Below are 10 crystals of space group I-4m2 with their maximum atomic spin moment and density of states near the Fermi level, each calculated in VASP using PBEsol.

<table>
<tr><th>crystal</th><th>max. spin moment of an atom (μB)</th><th>DOS within 0.2 eV of the Fermi level (states/eV per atom)</th></tr>
<tr><td>Ni2AuPd</td><td>0.62</td><td>1.566</td></tr>
<tr><td>ZrMnC</td><td>2.19</td><td>0.822</td></tr>
<tr><td>CsCoCuS2</td><td>1.83</td><td>0.817</td></tr>
<tr><td>TiTaO4</td><td>0.56</td><td>0.659</td></tr>
<tr><td>LaCoAuGe2</td><td>1.25</td><td>0.611</td></tr>
<tr><td>SrMnNiAs2</td><td>2.88</td><td>0.592</td></tr>
<tr><td>FeCoB2</td><td>1.47</td><td>0.563</td></tr>
<tr><td>GdYSi4</td><td>6.72</td><td>0.474</td></tr>
<tr><td>Ba2Mn3As2O2</td><td>3.88</td><td>0.388</td></tr>
<tr><td>SrMnAgAs2</td><td>3.65</td><td>0.282</td></tr>
</table>

Of all entries, Ni2AuPd has the highest density of states near the Fermi level, 1.566 states/eV per atom, and SrMnAgAs2 the lowest, 0.282 states/eV per atom. As a rule, where the density of states near the Fermi level is higher, the maximum atomic spin moment is smaller. Exceptions exist, among them ZrMnC and LaCoAuGe2. The density of states near the Fermi level of ZrMnC is higher (0.822 states/eV per atom versus 0.611 states/eV per atom), while its maximum atomic spin moment is larger (2.19 μB versus 1.25 μB).